### Elastic constant C12 and density calculated for crystals of space group I4/mmm that contain nitrogen

We consider 15 crystals of space group I4/mmm that contain nitrogen. Their elastic constant C12 and density were calculated at the PET-OMat-S level with UPET 0.3.1 and are listed in the table.

| crystal | C12 (GPa) | density (g/cm³) |
|---|---|---|
| Ta2Nb3CN4 | 308.1 | 10.6 |
| Hf2TiVN4 | 107.8 | 10.0 |
| Zr2HfN3 | 201.9 | 9.3 |
| HfV2CN2 | 172.0 | 8.7 |
| Nb3CN2 | 283.8 | 7.8 |
| Nb3V2N5 | 271.9 | 7.3 |
| Nb2VCN2 | 270.7 | 7.2 |
| Ti2Nb3N5 | 265.5 | 7.0 |
| ZrTi2N3 | 193.8 | 6.0 |
| Sc2InN3 | 67.0 | 5.7 |
| Ti2VN3 | 206.8 | 5.6 |
| Y2AlN3 | 44.0 | 5.2 |
| YSc2AlN4 | 86.7 | 4.6 |
| YSc4N5 | 76.4 | 4.6 |
| Sc2AlN3 | 52.2 | 4.1 |

The highest density in the table belongs to Ta2Nb3CN4 (10.6 g/cm³), and the lowest to Sc2AlN3 (4.1 g/cm³). The density and the elastic constant C12 broadly rise together: a higher density usually goes with a higher elastic constant C12. An example that departs from the trend is Hf2TiVN4. Its density of 10.0 g/cm³ lies above the 7.2 g/cm³ of Nb2VCN2, yet its elastic constant C12 is lower: 107.8 GPa against 270.7 GPa. The 3 crystals that contain hafnium have a mean density of 9.3 g/cm³, the others one of 6.3 g/cm³.